This table collects calculated mean nearest-neighbour distance, formation energy and density for 13 crystals that contain molybdenum. The calculations were carried out in VASP 6.6.1 with LDA. The mean atomic mass is fixed by the formula, so it is not one of the calculated results.

| crystal | mean nearest-neighbour distance (Å) | formation energy (eV/atom) | mean atomic mass (u) | density (g/cm³) |
|---|---|---|---|---|
| MoSeS (R3m) | 2.43 | -0.9053 | 69.0 | 6.3 |
| VMoC (I-4m2) | 1.99 | -0.2444 | 53.0 | 7.7 |
| MoSiGe (Cmcm) | 2.61 | -0.3882 | 65.6 | 7.8 |
| TiMo3N4 (P-6m2) | 2.12 | -1.1324 | 49.0 | 8.5 |
| Hf2TiMoO8 (Pmm2) | 2.01 | -3.2955 | 52.4 | 8.7 |
| W3MoTe5Se3 (Pm) | 2.61 | -0.2955 | 126.9 | 9.2 |
| Cu5Mo (R-3c) | 2.52 | 0.2945 | 68.9 | 9.7 |
| Mo2N (I4_1/amd) | 2.07 | -0.5800 | 68.6 | 9.8 |
| TiTaNbMo3 (Cmm2) | 2.69 | -0.0976 | 101.6 | 10.7 |
| W2MoSiGe5 (C2) | 2.59 | -0.0867 | 95.0 | 10.9 |
| TaCo4Ni2Mo (Amm2) | 2.44 | -0.2598 | 78.8 | 11.8 |
| TiTaW2Mo4 (P4/mmm) | 2.71 | -0.1490 | 122.5 | 13.3 |
| Ta2GaMo (Heusler) | 2.75 | -0.0008 | 131.9 | 13.7 |

There is a general tendency for the mean atomic mass to be higher where the mean nearest-neighbour distance is larger. MoSiGe and TaCo4Ni2Mo are a case where the tendency fails, since MoSiGe has the larger mean nearest-neighbour distance (2.61 Å compared with 2.44 Å) but a mean atomic mass that is lower (65.6 u compared with 78.8 u). Ta2GaMo comes out with the largest mean nearest-neighbour distance in the table, 2.75 Å, whilst VMoC has the smallest mean nearest-neighbour distance, 1.99 Å.